## Computed values of band gaps for crystals of four elements

The band gaps of 18 crystals of four elements were obtained from LDA calculations run in PySCF, and the results are tabulated here. All crystals were taken in structures that had already been relaxed with r2SCAN+rVV10. The mean atomic mass was taken from the formula and was not calculated.

\begin{tabular}{lrrr}
\hline
crystal & structure & band gap (eV) & mean atomic mass (u) \\
\hline
HfSi3Ge2C2 & P3m1 & 0.000 & 54 \\
TaSi3Ge2C2 & P3m1 & 0.000 & 54 \\
ScNbPb2O6 & Pmm2 & 2.318 & 65 \\
LaNbPb2O6 & Pmm2 & 1.639 & 74 \\
NbPb2BiO6 & Pmm2 & 1.078 & 81 \\
GeBi3SbS7 & P3m1 & 0.512 & 87 \\
ScPbPBr2 & P-6m2 & 0.964 & 89 \\
Ge4SnTe4Se & R3m & 0.494 & 100 \\
ScGe2SbTe5 & P3m1 & 0.405 & 106 \\
W4TeSe4S3 & Pm & 0.896 & 106 \\
ScGeBi3Se7 & P3m1 & 0.631 & 108 \\
W2TeSe2S & Pm & 0.737 & 114 \\
NbReTe3S & P3m1 & 0.000 & 116 \\
ReSnTe3S & P3m1 & 0.000 & 120 \\
W4Te3Se4S & Pm & 0.827 & 122 \\
Ge2BiSb3Te8 & Pm & 0.297 & 124 \\
ScGeBi3Te7 & P3m1 & 0.770 & 136 \\
GeBi3SbTe7 & P3m1 & 0.410 & 143 \\
\hline
\end{tabular}

Sorting the crystals by mean atomic mass did not bring the band gaps into any clear order. Calculations of this kind did not show whether all of these crystals can be made, and some of them exist only on paper.